A comparison of maximum zone-centre phonon frequency without LO shift and band gap across crystals that contain vanadium

Using r2SCAN+D3(BJ) in the unnamed plane-wave code, I worked out the maximum zone-centre phonon frequency without LO shift and band gap for 7 crystals that contain vanadium, and these calculated values make up the table below. The mean atomic mass in the table is not a calculated result, as it follows directly from the chemical formula.

| crystal | structure | max. phonon at Γ, no LO shift (cm⁻¹) | band gap (eV) | mean atomic mass (u) |
|---|---|---|---|---|
| VTe2 | P6_3/mmc | 301.1 | 0.00 | 102.0 |
| VSe2 | P6_3/mmc | 359.1 | 0.17 | 69.6 |
| Nb3VC2 | P3m1 | 640.2 | 0.00 | 58.9 |
| VS2 | P6_3/mmc | 444.9 | 0.00 | 38.4 |
| VClO | Pmmn | 588.0 | 0.19 | 34.1 |
| Sc2VN3 | P-3m1 | 654.0 | 0.00 | 30.5 |
| V2O5 | P2_1/m | 1103.2 | 1.81 | 26.0 |

The data suggest that the mean atomic mass tends to decrease as the maximum zone-centre phonon frequency without LO shift increases, even if not every crystal follows this. One exception concerns Nb3VC2 and VS2. The maximum zone-centre phonon frequency without LO shift is higher for Nb3VC2 (640.2 cm⁻¹) than for VS2 (444.9 cm⁻¹), while the mean atomic mass of Nb3VC2, at 58.9 u, is higher than that of VS2, at 38.4 u.